How films that contain nitrogen compare: ionisation energy, band gap and electron affinity

We calculated the ionisation energy, band gap and electron affinity of 7 films that contain nitrogen. The method was HSEsol, and the program was VASP 6.6.1. The results fill the table below. Before these calculations, the structures had been relaxed with r2SCAN.

\begin{tabular}{lrrrrr}
\hline
crystal & crystal structure & film & ionisation energy (eV) & band gap (eV) & electron affinity (eV) \\
\hline
Sn3N4(10-10) & P6\_3/m & 7.6 Å & 6.5 & 0.444 & 6.1 \\
InN(10-10) & wurtzite & 12.2 Å & 5.8 & 0.842 & 4.9 \\
Sc5GaN6(010) & C2/m & 9.4 Å & 4.1 & 1.978 & 2.1 \\
Al3AsPN(11-20) & P3m1 & 7.3 Å & 5.8 & 2.054 & 3.7 \\
YSc2InN4(100) & I4/mmm & 4.6 Å & 4.1 & 2.139 & 2.0 \\
AlBN2(11-20) & P3m1 & 10.0 Å & 5.9 & 3.835 & 2.1 \\
BN(10-10) & wurtzite & 6.6 Å & 6.5 & 5.551 & 1.0 \\
\hline
\end{tabular}

BN(10-10) has the largest band gap in the table, at 5.551 eV. Sn3N4(10-10) has the smallest, at 0.444 eV. There is a clear trend. A larger electron affinity tends to come with a smaller band gap. A few crystals may break it. Not every crystal fits. Al3AsPN(11-20) has a larger electron affinity than Sc5GaN6(010), 3.7 eV against 2.1 eV. Yet its band gap is larger, 2.054 eV against 1.978 eV.